**Table of band gaps for crystals that contain germanium**

Here we list band gaps for 7 crystals that contain germanium. The calculations used rSCAN and were run in GPAW 26.7.0. Before these calculations, all structures had been relaxed with PBE+D3(BJ). Mean atomic mass comes from the chemical formula, not from the calculations.

```
crystal    structure  band gap (eV)  mean atomic mass (u)
Si3GeC2O4         C2           2.86                    24
SiGeCO2       C222_1           2.60                    29
SiGe3C2O4         C2           2.17                    33
Ge2CO2         I-4m2           1.88                    38
GeSeS           P3m1           0.17                    61
Ge2Se3S         P3m1           0.00                    69
Ge2P2Te        P-3m1           0.00                    67
```

For the 4 crystals that contain oxygen, the band gap averages 2.38 eV. For the remaining crystals it averages 0.06 eV. In most cases, the band gap is smaller where the mean atomic mass is higher. This is a tendency, not a rule.